### Volumes per atom of crystals of space group I2_12_12_1

We calculate the volumes per atom of 11 crystals of space group I2_12_12_1 with PBEsol, running Quantum ESPRESSO, and collect the results in this table. The calculations do not produce the mean atomic mass. We compute it from the formula.

```
crystal,mean atomic mass (u),volume per atom (Å³)
AlBPN,20.69,11.2
ZnCdSiO4,38.55,12.5
InCuSiO4,38.64,12.2
LaTiNO2,46.56,12.1
LaZrNO2,55.23,13.9
ZnGeSeC,57.25,16.6
ZnGeAsP,60.98,21.0
InCuPCl,61.20,22.6
MgSiSbAs,62.27,26.4
LaHfNO2,72.68,13.7
CdSiSbAs,84.29,26.7
```

The table's largest volume per atom belongs to CdSiSbAs (26.7 Å³), its smallest to AlBPN (11.2 Å³). The data show a tendency for the volume per atom to follow the mean atomic mass, so crystals with a higher mean atomic mass mostly show a larger volume per atom. LaHfNO2 breaks the pattern relative to ZnGeAsP. Its mean atomic mass is higher (72.68 u against 60.98 u), while its volume per atom is smaller (13.7 Å³ against 21.0 Å³). LaTiNO2 and ZnCdSiO4 give another counterexample. Compared with ZnCdSiO4, LaTiNO2 shows a higher mean atomic mass (46.56 u versus 38.55 u) together with a smaller volume per atom (12.1 Å³ versus 12.5 Å³). The series LaTiNO2 12.1 Å³, LaZrNO2 13.9 Å³, LaHfNO2 13.7 Å³ replaces one element by the next one down its group, and the volume per atom changes direction along the way. Averaged over the 3 crystals that contain arsenic, the volume per atom comes to 24.7 Å³. The other crystals give a mean of 14.3 Å³.